Progress table: Debye temperature, Young's modulus, formation energy and Poisson's ratio of crystals of space group Amm2

I have now computed Debye temperature, Young's modulus, formation energy and Poisson's ratio for 11 crystals of space group Amm2 with MACE-MPA-0, running MACE, and the results are collected in the following table.

| crystal | elastic Debye temperature (K) | Young's modulus (GPa) | formation energy (eV/atom) | Poisson's ratio |
|---|---|---|---|---|
| ZrHfAl4O10 | 554 | 180 | -3.28 | 0.31 |
| Al4SiSnO10 | 717 | 238 | -2.79 | 0.30 |
| KScNb2O6 | 489 | 145 | -2.64 | 0.32 |
| SrRu2PbO6 | 365 | 134 | -1.49 | 0.32 |
| Zr3VCN3 | 618 | 308 | -1.34 | 0.27 |
| La2Al4Ag3Au3 | 263 | 107 | -0.52 | 0.30 |
| NiPt5SiGe3 | 266 | 146 | -0.47 | 0.36 |
| ScHf5FeSb2 | 246 | 119 | -0.42 | 0.31 |
| Ga12CoIr3 | 308 | 132 | -0.35 | 0.30 |
| NbWSi2Ge2 | 516 | 321 | -0.26 | 0.21 |
| MgSnSeC | 300 | 75 | 0.03 | 0.32 |

Of the crystals in the table, Al4SiSnO10 has the highest Debye temperature (717 K) and ScHf5FeSb2 the lowest Debye temperature (246 K). I see a general tendency for a higher Young's modulus to go with a higher Debye temperature. The trend fails for NiPt5SiGe3 and SrRu2PbO6. NiPt5SiGe3 leads in Young's modulus, 146 GPa to 134 GPa, and yet its Debye temperature of 266 K is lower than the 365 K of SrRu2PbO6.